The table below lists the surface energy, density of states near the Fermi level and band gap of 10 films with (100) faces, calculated with r2SCAN in GPAW.

```
crystal         crystal structure    film  surface energy (J/m²)  DOS within 0.2 eV of the Fermi level (states/eV per atom)  band gap (eV)
Hf3Si2(100)                P4/mbm   3.5 Å                  2.537                                                        1.1            0.0
Ti2Cu(100)                 I4/mmm   5.8 Å                  2.222                                                        1.1            0.0
CoP(100)                     Pnma  12.5 Å                  2.110                                                        0.5            0.0
NbWSi2Ge2(100)               C2/m   4.1 Å                  1.697                                                        0.7            0.0
NiCu5(100)                   C2/m   4.1 Å                  1.630                                                        0.4            0.0
LaPd2Ge2(100)              I4/mmm   8.7 Å                  1.256                                                        0.6            0.0
GaNiIrBi(100)              Pmn2_1   5.9 Å                  1.129                                                        0.6            0.0
NiAg2Sn(100)               P4/nmm   8.4 Å                  0.976                                                        0.4            0.0
BaMg2Ge2(100)              I4/mmm   4.6 Å                  0.810                                                        0.3            0.0
Ag3Sn(100)                   Pmmn   4.8 Å                  0.701                                                        0.5            0.0
```

If the crystals are compared in pairs, the one with the higher surface energy usually also has the higher density of states near the Fermi level. Compare CoP(100) with LaPd2Ge2(100): CoP(100) has the higher surface energy (2.110 J/m² against 1.256 J/m²) but the lower density of states near the Fermi level (0.5 states/eV per atom against 0.6 states/eV per atom). Hf3Si2(100) has the highest surface energy in the table, at 2.537 J/m², whereas the lowest surface energy belongs to Ag3Sn(100), at 0.701 J/m².